Calculated minimum direct gaps for 9 crystals that contain zirconium (PW91, VASP 6.6.1). The crystal structures used here come from relaxations done with PBE. The column of mean atomic mass was worked out from the formulae, not calculated.

```
crystal	structure	minimum direct gap (eV)	mean atomic mass (u)
ZrHfO4	P2_1/c	3.68	55.6
ZrHf3O8	Cmmm	3.73	62.9
ZrSiO4	Cmmm	1.41	30.6
SrZrO3	Amm2	3.74	45.4
ZrO2	fluorite	3.77	41.1
SrZrO3	R3m	3.83	45.4
SrZrO3	P4mm	3.69	45.4
Zr2HfGeO8	Amm2	2.46	46.8
ZrHfTi2O8	Pm	3.36	41.1
```

Of all entries, SrZrO3 (R3m) shows the largest minimum direct gap (3.83 eV) and ZrSiO4 the smallest (1.41 eV). No clear trend links the mean atomic mass to the minimum direct gap here. ZrHf3O8 and ZrO2 have nearly the same minimum direct gap (3.73 eV and 3.77 eV) but clearly different mean atomic masses (62.9 u and 41.1 u).